The table lists the formation energy and transverse speed of sound of 7 crystals of three elements, calculated with MACE-MPA-0 in MACE.

| crystal | formation energy (eV/atom) | transverse speed of sound (km/s) |
|---|---|---|
| Cd6Sb3As (R-3m) | 0.0921 | 0.9 |
| Ti2PdPt (Pmm2) | −0.7521 | 1.9 |
| Mg3SnSe4 (Pm-3m) | −0.9742 | 2.5 |
| HfTaN (Pmn2_1) | −1.1063 | 2.6 |
| LiCuH2 (I-42d) | −0.2302 | 2.8 |
| Ga5As3P2 (Imm2) | −0.3870 | 2.9 |
| Fe2SiGe (P-6m2) | −0.2313 | 3.7 |

The lowest transverse speed of sound belongs to Cd6Sb3As (0.9 km/s), the highest transverse speed of sound to Fe2SiGe (3.7 km/s). Knowing the transverse speed of sound of a crystal in this table tells us little about its formation energy.